This table holds calculated maximum shift of a host atom and outward shift of the neighbours for 11 indium vacancies. The method was PBE, run in VASP.

| crystal | crystal structure | defect | max. shift of a host atom (Å) | mean outward shift of neighbours (Å) |
|---|---|---|---|---|
| InP | wurtzite | In vacancy, cell of 35 atoms | 0.2 | −0.129 |
| InAg6Sn | P4/mmm | In vacancy, cell of 31 atoms | 0.1 | −0.045 |
| AlIn5P6 | P-4m2 | In vacancy (site 3 of 3), cell of 23 atoms | 0.1 | −0.105 |
| AlInAsP | R3m | In vacancy, cell of 27 atoms | 0.5 | −0.358 |
| InNi3Bi | P-6m2 | In vacancy, cell of 29 atoms | 0.2 | 0.095 |
| AlInP2 | P3m1 | In vacancy (site 1 of 2), cell of 31 atoms | 0.3 | −0.185 |
| Ga2In2As3P | R3m | In vacancy (next to 3 As and 1 P), cell of 31 atoms | 0.4 | −0.269 |
| YAlIn2N4 | P3m1 | In vacancy (site 2 of 2), +1.5% biaxial strain in the (0001) plane, cell of 31 atoms | 0.4 | 0.255 |
| AlInCu2Se4 | P-3m1 | In vacancy, cell of 31 atoms | 0.6 | −0.002 |
| In2CdS4 | spinel | In vacancy, cell of 27 atoms | 0.9 | 0.448 |
| GaInAsP | P3m1 | In vacancy (next to 4 As), cell of 35 atoms | 0.5 | −0.410 |

Here the maximum shift of a host atom does not follow the outward shift of the neighbours in any clear pattern.